Computed formation energy and density of states near the Fermi level of crystals of four elements

For each of 6 crystals of four elements, the table gives the formation energy and density of states near the Fermi level as calculated with rVV10 in the unnamed code. The calculations here do not establish that each crystal can be made. A few of them exist only on paper.

```json
[
  {"crystal": "BaPbNCl", "structure": "Pmm2", "formation energy (eV/atom)": -0.7112, "DOS within 0.2 eV of the Fermi level (states/eV per atom)": 0.29},
  {"crystal": "BaPbAsCl", "structure": "Pmm2", "formation energy (eV/atom)": -1.1452, "DOS within 0.2 eV of the Fermi level (states/eV per atom)": 0.37},
  {"crystal": "ZnGe4PbN2", "structure": "P-6m2", "formation energy (eV/atom)": 0.3395, "DOS within 0.2 eV of the Fermi level (states/eV per atom)": 0.38},
  {"crystal": "Al3BSb2N2", "structure": "Pm", "formation energy (eV/atom)": -0.2996, "DOS within 0.2 eV of the Fermi level (states/eV per atom)": 0.26},
  {"crystal": "ZnSi4PbN2", "structure": "P-6m2", "formation energy (eV/atom)": 0.2229, "DOS within 0.2 eV of the Fermi level (states/eV per atom)": 0.42},
  {"crystal": "Ti4ZnPbN2", "structure": "P-6m2", "formation energy (eV/atom)": -0.9440, "DOS within 0.2 eV of the Fermi level (states/eV per atom)": 0.64}
]
```

At the top of the density of states near the Fermi level range is Ti4ZnPbN2 with 0.64 states/eV per atom, and at the bottom is Al3BSb2N2 with 0.26 states/eV per atom. There is no clear trend linking the density of states near the Fermi level to the formation energy in these results. For the crystals that contain zinc, 3 in all, the mean density of states near the Fermi level comes to 0.48 states/eV per atom, against 0.31 states/eV per atom for the remaining ones.